We calculated the Fermi velocity, minimum optical phonon frequency and elastic constant C11 of 8 crystals of two elements with rev-vdW-DF2 in CP2K and give the results in the table. The mean atomic mass is read off the formula, so it does not depend on the calculations.

| crystal | structure | mean Fermi velocity (×10⁵ m/s) | min. optical phonon at Γ (cm⁻¹) | C11 (GPa) | mean atomic mass (u) |
|---|---|---|---|---|---|
| YCd3 | Fm-3m | 8.034 | 89.71 | 74.37 | 106.5 |
| Al3Rh | Cu3Au type | 6.281 | 118.60 | 201.38 | 46.0 |
| Ta2Si | antifluorite | 5.647 | 116.31 | 210.08 | 130.0 |
| Ta3Nb | Fm-3m | 5.541 | 122.45 | 270.65 | 158.9 |
| LaH2 | fluorite | 5.500 | 801.29 | 96.17 | 47.0 |
| Li3Y | Fm-3m | 2.925 | 224.77 | 20.60 | 27.4 |
| GaIr3 | Cu3Au type | 2.915 | 74.46 | 344.65 | 161.6 |
| Zr2Si | R-3m | 2.802 | 177.01 | 122.77 | 70.2 |

As a tendency, the crystals with the higher mean atomic masses are also those with the higher elastic constants C11, with some exceptions. Compare YCd3 and Al3Rh: the mean atomic mass is 106.5 u for YCd3 and 46.0 u for Al3Rh, while the elastic constant C11 is 74.37 GPa and 201.38 GPa. So here the higher mean atomic mass goes with the lower elastic constant C11. No crystal here has an elastic constant C11 above that of GaIr3, which is 344.65 GPa, and none has one below that of Li3Y, which is 20.60 GPa.